# A table of longitudinal speed of sound, band gap, elastic constant C12 and elastic constant C44 for crystals that contain calcium

The values in the table below are the longitudinal speed of sound, band gap, elastic constant C12 and elastic constant C44 of 12 crystals that contain calcium, calculated with LDA using CP2K.

| crystal | longitudinal speed of sound (km/s) | band gap (eV) | C12 (GPa) | C44 (GPa) |
|---|---|---|---|---|
| Rb2Ca2SbAs (P4mm) | 3.29 | 1.525 | 5.6 | 7.04 |
| Ca3SbCl3 (Pm-3m) | 4.97 | 1.542 | 10.6 | 17.36 |
| CaTe (rock salt) | 4.26 | 1.266 | 14.9 | 21.81 |
| Ca2Sn (antifluorite) | 4.48 | 0.607 | 17.1 | 19.94 |
| Ca2Si (antifluorite) | 6.12 | 0.445 | 17.3 | 21.04 |
| CaSe (rock salt) | 5.20 | 1.784 | 19.6 | 30.63 |
| Ca2BiCl (P3m1) | 3.32 | 0.888 | 21.6 | 5.92 |
| Ca3Al (Fm-3m) | 4.88 | 0.000 | 23.9 | 26.42 |
| Ca6PbBiN2 (Fm-3m) | 4.87 | 0.000 | 30.1 | 48.21 |
| CaTl3 (Cu3Au type) | 2.50 | 0.000 | 35.9 | 21.15 |
| CaGe2 (R-3m) | 4.83 | 0.000 | 36.1 | 44.73 |
| CaSn3 (Cu3Au type) | 3.60 | 0.000 | 40.5 | 29.25 |

The band gap and the elastic constant C12 broadly run against each other here, so that a larger band gap usually comes with a lower elastic constant C12. Not every pair fits, though. CaSe has a band gap of 1.784 eV and CaTe one of 1.266 eV, so CaSe is the one with the larger band gap, and still its elastic constant C12 of 19.6 GPa is higher than the 14.9 GPa of CaTe.